## Crystals of space group P4/mmm that contain aluminium: density and volume per atom

The table lists density and volume per atom for 10 crystals of space group P4/mmm that contain aluminium. All values were calculated with LDA in Quantum ESPRESSO.

| crystal | density (g/cm³) | volume per atom (Å³) |
|---|---|---|
| Ti3AlCu2 | 5.93 | 13.90 |
| Al2NiRu | 7.27 | 12.21 |
| Al2AsP | 3.99 | 16.62 |
| CaZrAl2O6 | 4.93 | 9.46 |
| Al2NiCu | 6.16 | 11.87 |
| AlCu2Mo3 | 9.06 | 13.51 |
| Ta3AlRu2 | 13.68 | 15.61 |
| TiAl | 4.06 | 15.29 |
| BaZrAl2O6 | 6.17 | 10.18 |
| NbAlPb2O6 | 8.87 | 11.79 |

Sorting by density does not put the volume per atom in any clear order. Density in g/cm³ equals 1.6605 times the mean atomic mass in u, divided by the volume per atom in Å³. Mean volume per atom: 10.48 Å³ for the 3 crystals that contain oxygen, 14.14 Å³ for the rest. Al2AsP has the largest volume per atom in the table, 16.62 Å³. CaZrAl2O6 has the smallest volume per atom, 9.46 Å³.

Volumes from LDA tend to be a little too small, so densities come out a little too high. These calculations do not show whether all of these crystals can be made. Some exist only on paper.